Calculated mean nearest-neighbour distance and formation energy for a set of crystals that contain oxygen

The table lists mean nearest-neighbour distance and formation energy for 13 crystals that contain oxygen, calculated at the MACE-MPA-0 level with MACE 0.3.16. These calculations leave open whether all crystals can be made, and some are known only on paper.

```json
[
  {"crystal": "ZrHf3O8", "structure": "P-1", "mean nearest-neighbour distance (Å)": 2.086, "formation energy (eV/atom)": -3.6804},
  {"crystal": "Y2O3", "structure": "P4_2/mcm", "mean nearest-neighbour distance (Å)": 2.261, "formation energy (eV/atom)": -3.3818},
  {"crystal": "Ca2Ta2O7", "structure": "Fd-3m", "mean nearest-neighbour distance (Å)": 2.073, "formation energy (eV/atom)": -3.2078},
  {"crystal": "Mg2ZrO4", "structure": "Imma", "mean nearest-neighbour distance (Å)": 2.058, "formation energy (eV/atom)": -3.0664},
  {"crystal": "HfNbO4", "structure": "P-4m2", "mean nearest-neighbour distance (Å)": 2.059, "formation energy (eV/atom)": -3.0588},
  {"crystal": "Sc3Ga4InO12", "structure": "C2/m", "mean nearest-neighbour distance (Å)": 1.991, "formation energy (eV/atom)": -2.5953},
  {"crystal": "SnSiO4", "structure": "P321", "mean nearest-neighbour distance (Å)": 1.758, "formation energy (eV/atom)": -2.1866},
  {"crystal": "ZrTiGe2O6", "structure": "Fm-3m", "mean nearest-neighbour distance (Å)": 2.137, "formation energy (eV/atom)": -2.0957},
  {"crystal": "ZrHfSn2Pb4O12", "structure": "Amm2", "mean nearest-neighbour distance (Å)": 2.147, "formation energy (eV/atom)": -2.0896},
  {"crystal": "Nb3SnPb2O9", "structure": "P-3m1", "mean nearest-neighbour distance (Å)": 2.206, "formation energy (eV/atom)": -2.0396},
  {"crystal": "NbRuO4", "structure": "Pmn2_1", "mean nearest-neighbour distance (Å)": 1.974, "formation energy (eV/atom)": -1.9191},
  {"crystal": "InBiO3", "structure": "Cm", "mean nearest-neighbour distance (Å)": 2.121, "formation energy (eV/atom)": -1.5133},
  {"crystal": "LiAgO2", "structure": "R-3m", "mean nearest-neighbour distance (Å)": 2.199, "formation energy (eV/atom)": -0.7208}
]
```

Extremes of mean nearest-neighbour distance: Y2O3 at 2.261 Å and SnSiO4 at 1.758 Å. Formation energy and mean nearest-neighbour distance show no clear relation in this table.